# Data on maximum lasting d-shell moment and maximum instantaneous d-shell moment for crystals that contain iron

Using w2dynamics with PBEsol+DMFT, we calculated the maximum lasting d-shell moment and maximum instantaneous d-shell moment of 12 crystals that contain iron, and the results are collected in the table. All crystal structures had been relaxed with PBEsol before these calculations. The DMFT results are for the paramagnetic state at 600 K. Unlike the other columns, the mean atomic mass comes directly from the formula, not from calculation.

| crystal | structure | mean atomic mass (u) | max. lasting moment of a d shell (μB) | max. instantaneous moment of a d shell (μB) |
|---|---|---|---|---|
| FeCu3S4 | P-43m | 46.8 | 2.2 | 2.583 |
| FeNi2 | CdI2 type | 57.7 | 1.9 | 2.417 |
| Fe2CoNi | I4/mmm | 57.3 | 1.9 | 2.392 |
| FeNiAs | P-62m | 63.2 | 1.4 | 2.115 |
| AlFeO3 | R3c | 26.2 | 4.7 | 4.746 |
| FeO | I4/mmm | 35.9 | 3.8 | 3.861 |
| Mn2Fe3Co | P-3m1 | 56.1 | 1.8 | 2.633 |
| FeIr7 | Fm-3m | 175.2 | 1.3 | 2.228 |
| Fe2Si | P-3m1 | 46.6 | 2.3 | 2.572 |
| CsFeSb | P4/nmm | 103.5 | 1.7 | 2.292 |
| FeCoNi2 | P4/mmm | 58.0 | 2.3 | 2.611 |
| MnFe6Ge | P4/mmm | 57.8 | 2.4 | 2.886 |

- AlFeO3 has the largest maximum lasting d-shell moment in the table, at 4.7 μB, and FeIr7 the smallest, at 1.3 μB.
- Crystals with a larger maximum lasting d-shell moment mostly have a larger maximum instantaneous d-shell moment as well, though not without exceptions.
- For Fe2Si (maximum lasting d-shell moment 2.3 μB, maximum instantaneous d-shell moment 2.572 μB) and Mn2Fe3Co (maximum lasting d-shell moment 1.8 μB, maximum instantaneous d-shell moment 2.633 μB), the tendency fails: the larger maximum lasting d-shell moment belongs to Fe2Si, yet its maximum instantaneous d-shell moment is smaller.